### Formation energy and bulk modulus of crystals that contain gallium

This table covers 9 crystals that contain gallium. For each crystal it gives formation energy and bulk modulus. The values come from PET-OMat-S calculations run in UPET 0.3.1.

| crystal | formation energy (eV/atom) | bulk modulus (GPa) |
|---|---|---|
| AlGaBiAs (I2_12_12_1) | -0.14 | 46.35 |
| Ga4Sb3P (P-43m) | -0.17 | 49.82 |
| Al2GaIn5As8 (Pm) | -0.29 | 53.40 |
| Al4GaBAs6 (Cm) | -0.28 | 72.14 |
| Al5GaAs3P3 (Cm) | -0.52 | 72.57 |
| AlGa2P3 (P3m1) | -0.49 | 77.37 |
| Al2Ga2SbN3 (P3m1) | -0.68 | 97.77 |
| Y4GaN5 (R3m) | -1.24 | 110.79 |
| ScGa2InN4 (Pm) | -0.63 | 141.22 |

For AlGaBiAs, the formation energy is -0.14 eV/atom. No other crystal in the table reaches this value. At the other end, Y4GaN5 has the lowest formation energy, -1.24 eV/atom. As a rule, the bulk modulus is lower in crystals whose formation energy is higher. Compare Al4GaBAs6 with Al2GaIn5As8. The formation energy is -0.28 eV/atom for Al4GaBAs6 and -0.29 eV/atom for Al2GaIn5As8, so it is higher for Al4GaBAs6. The bulk modulus is 72.14 GPa for Al4GaBAs6 and 53.40 GPa for Al2GaIn5As8, which is higher for Al4GaBAs6. The 3 crystals that contain nitrogen have a mean formation energy of -0.85 eV/atom. The other crystals have a mean formation energy of -0.32 eV/atom.